# Density and volume per atom for crystals that contain rhodium

Here we look at 12 crystals that contain rhodium. Their density and volume per atom were calculated with PBE, using the unnamed plane-wave code, and are collected in the table. Unlike the other columns, the mean atomic mass comes straight from the formula and not from the calculations.

| crystal | structure | mean atomic mass (u) | density (g/cm³) | volume per atom (Å³) |
|---|---|---|---|---|
| YRh4Ru2 | I4/mmm | 100.4 | 10.44 | 15.97 |
| RhIr2 | P-6m2 | 162.5 | 18.69 | 14.43 |
| Y2RhC3 | P6_3/mmc | 52.8 | 6.11 | 14.34 |
| VRhBr2 | P6_3/mmc | 78.4 | 7.40 | 17.59 |
| Rh5Ir | P-6m2 | 117.8 | 13.80 | 14.17 |
| AlRh2 | P6/mmm | 77.6 | 8.82 | 14.61 |
| BaRhH6 | Fm-3m | 30.8 | 2.95 | 17.34 |
| RhRu2 | P4/mmm | 101.7 | 11.41 | 14.80 |
| Na2Rh | CdI2 type | 49.6 | 4.11 | 20.06 |
| Li2Rh | CdI2 type | 38.9 | 4.37 | 14.78 |
| Cs3Rh | Cu3Au type | 125.4 | 4.71 | 44.25 |
| Rh4Ir | P6_3/mmc | 120.8 | 14.09 | 14.23 |

Of the crystals in the table, Cs3Rh has the largest volume per atom, 44.25 Å³, and Rh5Ir the smallest, 14.17 Å³. On the whole, the volume per atom decreases as the density increases.

A case that runs against it is RhRu2, whose density of 11.41 g/cm³ exceeds the 6.11 g/cm³ of Y2RhC3, while its volume per atom of 14.80 Å³ is larger than the value for Y2RhC3, 14.34 Å³. The mean atomic mass of RhRu2 is 101.7 u, compared with 52.8 u for Y2RhC3. This difference is large enough to outweigh the larger volume per atom of RhRu2, and it explains why RhRu2 is the denser crystal.